# Calculated effective hole mass, effective electron mass and band gap of crystals that contain sulfur

Listed here are effective hole mass, effective electron mass and band gap for 9 crystals that contain sulfur. They were obtained from calculations with GPAW 26.7.0 with local orbitals at the LDA level. The input structures were relaxed with PBEsol prior to this work. The mean atomic mass requires no calculation beyond the formula of each crystal.

```
crystal     structure  hole mass (mₑ)  electron mass (mₑ)  band gap (eV)  mean atomic mass (u)
ZnCdSeS           R3m            0.22                 0.1            1.0                    72
BeHgS2           P3m1            0.32                 0.1            0.6                    68
MgCdSeS           R3m            0.36                 0.1            1.4                    62
BeCdSeS           R3m            0.36                 0.2            1.7                    58
CdPbSeS           R3m            0.43                 0.2            0.5                   108
Mg2Zn3CdS6       P31m            0.48                 0.2            2.0                    46
Al2In2SeS3         Pm            0.52                 0.3            1.3                    57
MgGeS3            R-3            0.64                 0.5            0.8                    39
MgAg2SiS4         I-4            1.05                 0.2            1.6                    50
```

In general, the effective hole mass is larger where the effective electron mass is larger. The relation is a tendency, not a rule. Al2In2SeS3 and MgAg2SiS4 do not follow this tendency. Al2In2SeS3 has the larger effective electron mass (0.3 mₑ against 0.2 mₑ), but its effective hole mass (0.52 mₑ) is smaller than that of MgAg2SiS4 (1.05 mₑ). Splitting the table by whether the crystals contain cadmium gives mean effective hole masses of 0.37 mₑ for those 5 crystals and 0.63 mₑ for the others.

Whether each of these crystals can be synthesised is not shown by calculations of this kind, and some are known only on paper.